The values below were calculated, not measured. They cover degree of spin polarisation near the Fermi level, volume per atom and net spin moment per atom for 6 crystals that contain oxygen and were obtained with RPBE in SIESTA. RPBE usually gives volumes slightly larger than measured, and so densities slightly too low.

```
crystal,structure,degree of spin polarisation (%),volume per atom (Å³),net moment per atom (μB)
VCrO4,Cmmm,100,9.99,0.5
VMnO4,Cmmm,86,10.02,0.7
VO2,P4_2/mnm,100,10.19,0.3
TaCrO4,Cmmm,100,11.25,0.5
TiTaO4,Cmmm,70,11.65,0.1
ZrRuPb2O6,P4mm,69,14.04,0.2
```

Of the crystals listed, ZrRuPb2O6 had the largest volume per atom, 14.04 Å³, and VCrO4 the smallest volume per atom, 9.99 Å³. Where the net spin moment per atom was larger, the volume per atom was mostly smaller. Against this tendency, VMnO4 had a larger net spin moment per atom than VCrO4 (0.7 μB and 0.5 μB) but a larger volume per atom (10.02 Å³ and 9.99 Å³). A mean volume per atom of 10.07 Å³ was found for the 3 crystals that contain vanadium, and of 12.31 Å³ for the others.